**Density of states near the Fermi level, density and volume per atom of crystals that contain zirconium**

I ran r2SCAN calculations in GPAW 26.7.0 for 10 crystals that contain zirconium, and the table gives the resulting density of states near the Fermi level, density and volume per atom. The mean atomic mass was not a result of the calculations but followed from the formula.

| crystal | structure | DOS within 0.2 eV of the Fermi level (states/eV per atom) | mean atomic mass (u) | density (g/cm³) | volume per atom (Å³) |
|---|---|---|---|---|---|
| Zr3TaC4 | Pm-3m | 0.18 | 62.8 | 8.368 | 12.5 |
| Cs2ZrPCl | P-6m2 | 0.87 | 84.7 | 3.449 | 40.8 |
| Zr2Ge2SnC | I-4m2 | 0.38 | 76.4 | 5.379 | 23.6 |
| ZrTiSi2Ge2 | C2 | 0.33 | 56.8 | 5.828 | 16.2 |
| ZrTaInC | P-6m2 | 0.34 | 99.8 | 9.917 | 16.7 |
| ZrHf3C4 | Pmmm | 0.12 | 84.3 | 11.049 | 12.7 |
| ZrHf2TiSi4 | Pmm2 | 0.40 | 76.1 | 7.372 | 17.1 |
| ZrTi3Si4 | Pm | 0.28 | 43.4 | 4.635 | 15.5 |
| ZrZn3 | Cu3Au type | 0.62 | 71.8 | 7.262 | 16.4 |
| ZrCuSi2 | P4/nmm | 0.37 | 52.7 | 5.647 | 15.5 |

There was a general tendency for a higher density of states near the Fermi level to go with a larger volume per atom. One exception was ZrZn3: its density of states near the Fermi level was higher than that of Zr2Ge2SnC (0.62 states/eV per atom against 0.38 states/eV per atom), yet its volume per atom was smaller (16.4 Å³ against 23.6 Å³).